# Films that contain nickel: mean nearest-neighbour distance and surface energy

Here are 18 films that contain nickel, and for each one we've got the mean nearest-neighbour distance and surface energy, computed with PET-OMat-S using UPET 0.3.1.

| crystal | crystal structure | film | mean nearest-neighbour distance (Å) | surface energy (J/m²) |
|---|---|---|---|---|
| FeNi5(110) | Pmmm | 8.0 Å | 2.46 | 2.0 |
| TiNiSi(110) | half-Heusler | 5.9 Å | 2.34 | 2.3 |
| TiNiSi2(100) | Pmmn | 3.8 Å | 2.35 | 1.4 |
| NiSi2(111) | fluorite | 12.4 Å | 2.33 | 1.1 |
| CoNiSiGe(010) | Pmc2_1 | 11.8 Å | 2.29 | 1.9 |
| NiCu2(010) | Immm | 8.8 Å | 2.49 | 1.9 |
| Co2NiGe(110) | Heusler | 5.9 Å | 2.42 | 1.7 |
| FeNiB2(010) | Pmn2_1 | 15.6 Å | 1.94 | 2.1 |
| NbNiSi(110) | half-Heusler | 7.9 Å | 2.40 | 1.8 |
| NiPd(10-10) | R-3m | 4.7 Å | 2.46 | 1.7 |
| InNi2Sb(010) | Pmn2_1 | 12.2 Å | 2.55 | 1.0 |
| NiRuSiGe(100) | P2_1 | 9.4 Å | 2.41 | 1.5 |
| NiPtSiGe(100) | P2_1 | 14.6 Å | 2.41 | 0.7 |
| CoNiPt(010) | Imm2 | 3.6 Å | 2.46 | 2.2 |
| Al2NiRh(110) | P4/mmm | 6.3 Å | 2.50 | 1.6 |
| Ga3Ni2(0001) | P-3m1 | 9.9 Å | 2.45 | 1.4 |
| Fe3NiSi2(010) | Amm2 | 7.8 Å | 2.37 | 1.5 |
| Fe2Co4Ni(100) | C2/m | 9.9 Å | 2.45 | 2.6 |

The range of mean nearest-neighbour distance runs from 1.94 Å for FeNiB2(010) up to 2.55 Å for InNi2Sb(010). There's no obvious trend connecting surface energy with mean nearest-neighbour distance in these data.